Single layers and their calculated electron affinity, band gap and mean nearest-neighbour distance

We consider 12 single layers. Their electron affinity, band gap and mean nearest-neighbour distance were calculated at the PW91 level with SIESTA and are listed in the table.

\begin{tabular}{lrrr}
\hline
crystal & electron affinity (eV) & band gap (eV) & mean nearest-neighbour distance (Å) \\
\hline
GeSe & 3.463 & 1.29 & 2.58 \\
InS & 3.754 & 2.02 & 2.57 \\
PI3 & 3.780 & 2.04 & 2.82 \\
BiI3 & 3.864 & 2.57 & 3.13 \\
SbI3 & 3.881 & 2.24 & 3.08 \\
AsI3 & 3.924 & 2.18 & 2.92 \\
PtTe2 & 3.975 & 0.69 & 2.74 \\
GeSb2Te4 & 4.250 & 0.81 & 3.04 \\
GeBi2Te4 & 4.292 & 1.01 & 3.08 \\
SnSe2 & 5.350 & 0.79 & 2.77 \\
Hf2TiS6 & 5.507 & 0.61 & 2.49 \\
TiSn2S6 & 5.814 & 0.53 & 2.53 \\
\hline
\end{tabular}

In general, the electron affinity is smaller where the band gap is larger, with some exceptions. Compared with GeSe, SbI3 has a larger band gap (2.24 eV versus 1.29 eV) but an electron affinity that is larger (3.881 eV versus 3.463 eV), contrary to the general tendency. A further exception is found for BiI3 and InS: BiI3 has the larger band gap (2.57 eV against 2.02 eV), yet its electron affinity of 3.864 eV is larger than the value of 3.754 eV for InS.